**A comparison of outward shift of the neighbours and gap between filled and empty levels across point defects in crystals that contain selenium**

For this report I calculated the outward shift of the neighbours and gap between filled and empty levels of 14 point defects in crystals that contain selenium, using PBEsol in VASP, and the results are gathered in the table below.

```
crystal	crystal structure	defect	mean outward shift of neighbours (Å)	gap between filled and empty levels (eV)
Hg6Te3Se2S	P3m1	Hg-on-Se antisite (site 2 of 2), cell of 36 atoms	0.20	0.000
Cd3Te2Se	P3m1	Te-on-Se antisite (site 2 of 2), cell of 36 atoms	0.13	0.363
Zn2Pb6Se5S3	Pm	Se-on-S antisite (next to 3 Zn), cell of 32 atoms	0.10	0.517
Fe2Se3O9	P6_3/m	Fe-on-Se antisite, cell of 28 atoms	0.08	0.149
SnPb3Se4	Pm-3m	Sn-on-Se antisite (next to 4 Pb and 2 Sn), cell of 32 atoms	0.04	0.000
ZrHfSe4	I-4m2	Hf-on-Zr antisite, cell of 30 atoms	-0.02	0.000
Cd2SeS	P3m1	S-on-Cd antisite (next to 4 S), cell of 32 atoms	-0.03	0.604
ScBiTe2Se	–	Te vacancy (next to 1 Bi and 2 Sc), sheet, cell of 19 atoms	-0.05	0.149
MoTeSe	–	Te vacancy, sheet, cell of 35 atoms	-0.06	0.975
Cd3Hg3Se5S	P3m1	S-on-Se antisite (site 1 of 5), cell of 36 atoms	-0.09	0.000
Cd4Te3Se	P3m1	Se vacancy, cell of 31 atoms	-0.20	0.561
Mg4TeSe2S	Cm	S vacancy, cell of 31 atoms	-0.20	1.777
BaCu2Se2	I4/mmm	Cu-on-Se antisite, cell of 25 atoms	-0.27	0.000
Zn3Hg3Te5Se	P3m1	Te vacancy (site 4 of 5), cell of 35 atoms	-0.47	0.000
```

Knowing the outward shift of the neighbours of a crystal in this table does not say much about its gap between filled and empty levels. The Hg-on-Se antisite in Hg6Te3Se2S comes out with the largest outward shift of the neighbours in the table, 0.20 Å, whilst the Te vacancy in Zn3Hg3Te5Se has the smallest outward shift of the neighbours, -0.47 Å.